## Computed Poisson's ratio and lattice parameter a for crystals of the Cu3Au type

What we had here were 18 crystals of the Cu3Au type, and for each of them we calculated the Poisson's ratio and lattice parameter a with PBE, using VASP.

\begin{tabular}{lrr}
\hline
crystal & Poisson's ratio & a (Å) \\
\hline
LiAl3 & 0.235 & 4.0247 \\
VZn3 & 0.263 & 3.8287 \\
TaCo3 & 0.265 & 3.6340 \\
Mg3Sn & 0.272 & 4.4880 \\
MnNi3 & 0.276 & 3.5673 \\
CoTc3 & 0.292 & 3.7684 \\
ZrZn3 & 0.294 & 4.0732 \\
TiZn3 & 0.312 & 3.9236 \\
Pd3Ru & 0.314 & 3.9032 \\
YZr3 & 0.332 & 4.6340 \\
Pd3Rh & 0.339 & 3.9119 \\
CoCu3 & 0.347 & 3.6097 \\
YTl3 & 0.348 & 4.7792 \\
LiCd3 & 0.352 & 4.3723 \\
InCu3 & 0.355 & 3.8661 \\
InAg3 & 0.380 & 4.2355 \\
FeCu3 & 0.410 & 3.6490 \\
NbNi3 & 0.423 & 3.6834 \\
\hline
\end{tabular}

The highest Poisson's ratio in the table belonged to NbNi3 (0.423), and the lowest Poisson's ratio belonged to LiAl3 (0.235). Between lattice parameter a and Poisson's ratio we found no clear relation in this table. Averaged over the 3 crystals that contain copper, the Poisson's ratio came to 0.371, and over the rest to 0.313.